## Films with (110) faces: electron affinity, band gap and ionisation energy

Calculations with PBE+D3(BJ) in GPAW gave the electron affinity, band gap and ionisation energy of 8 films with (110) faces, which are listed here. The calculations used structures previously relaxed with LDA.

| crystal | crystal structure | film | electron affinity (eV) | band gap (eV) | ionisation energy (eV) |
|---|---|---|---|---|---|
| SiO2(110) | rutile | 11.8 Å | 3.888 | 3.91 | 7.8 |
| SiS2(110) | I-42d | 9.5 Å | 4.271 | 2.36 | 6.6 |
| Si2N2O(110) | Cmc2_1 | 9.3 Å | 2.736 | 3.71 | 6.4 |
| BeSe(110) | zinc blende | 3.6 Å | 1.221 | 4.86 | 6.1 |
| MgO(110) | – | 8 Å, Mg at the surface | 2.601 | 2.84 | 5.4 |
| Mg3Cd2O5(110) | – | 8 Å, Cd at the surface | 4.336 | 0.92 | 5.3 |
| ZnSnP2(110) | I-42d | 7.9 Å | 4.465 | 0.65 | 5.1 |
| GaSb(110) | zinc blende | 8.6 Å | 3.933 | 0.57 | 4.5 |

Across the table, the band gap generally falls as the electron affinity rises. The tendency does not hold for SiO2(110) and MgO(110). Although SiO2(110) has the larger electron affinity, 3.888 eV compared with 2.601 eV, its band gap of 3.91 eV is larger than the 2.84 eV of MgO(110). Likewise, Mg3Cd2O5(110) has a larger electron affinity than GaSb(110) (4.336 eV and 3.933 eV, respectively), while the band gap of Mg3Cd2O5(110) (0.92 eV) is larger than that of GaSb(110) (0.57 eV). SiO2(110) and GaSb(110) have nearly the same electron affinity (3.888 eV and 3.933 eV), but their band gap differs clearly: 3.91 eV against 0.57 eV. Of the crystals listed, BeSe(110) has the largest band gap (4.86 eV) and GaSb(110) the smallest band gap (0.57 eV).